The following 11 point defects in crystals that contain germanium were calculated with PBE in Quantum ESPRESSO, and the table gives their density of states near the Fermi level and maximum shift of a host atom.

```
crystal      crystal structure                                                             defect  DOS within 0.4 eV of the Fermi level (states/eV per atom)  max. shift of a host atom (Å)
NiRuGe4                   R-3m                                Ru-on-Ni antisite, cell of 24 atoms                                                      0.517                          0.047
Ti8Si7Ge                  P2/m                  Ge-on-Si antisite (site 2 of 5), cell of 32 atoms                                                      0.623                          0.085
Li2AuGe                  F-43m        Au-on-Li antisite (next to 4 Ge and 4 Li), cell of 32 atoms                                                      0.243                          0.089
Ti4Si3Ge                  Cmmm  Ge-on-Si antisite (next to 2 Ge, 2 Si and 8 Ti), cell of 32 atoms                                                      0.645                          0.092
WMoSi3Ge                  P4mm                                Ge-on-Mo antisite, cell of 24 atoms                                                      0.308                          0.097
W2SiGe                    Pmm2                W vacancy (next to 4 Ge and 2 Si), cell of 31 atoms                                                      0.450                          0.160
Zr2Ge2PCl                 P4mm                                Cl-on-Ge antisite, cell of 24 atoms                                                      0.367                          0.161
W3Si4Ge2                I4/mmm                                       Ge vacancy, cell of 35 atoms                                                      0.286                          0.183
Si4Ge3C                  P-43m                                 C-on-Ge antisite, cell of 32 atoms                                                      0.111                          0.373
Pd3Pt3Si2Ge              P-62m                                Si-on-Pd antisite, cell of 27 atoms                                                      0.300                          1.216
Si5Ge2C3                  P3m1                          C vacancy (site 2 of 3), cell of 29 atoms                                                      0.208                          1.394
```

The maximum shift of a host atom ranges from 0.047 Å for the Ru-on-Ni antisite in NiRuGe4 to 1.394 Å for the C vacancy in Si5Ge2C3. A higher density of states near the Fermi level mostly goes with a smaller maximum shift of a host atom in this set. The Cl-on-Ge antisite in Zr2Ge2PCl and the Au-on-Li antisite in Li2AuGe do not follow this tendency. The Cl-on-Ge antisite in Zr2Ge2PCl has the higher density of states near the Fermi level (0.367 states/eV per atom against 0.243 states/eV per atom), but its maximum shift of a host atom (0.161 Å) is larger than that of the Au-on-Li antisite in Li2AuGe (0.089 Å).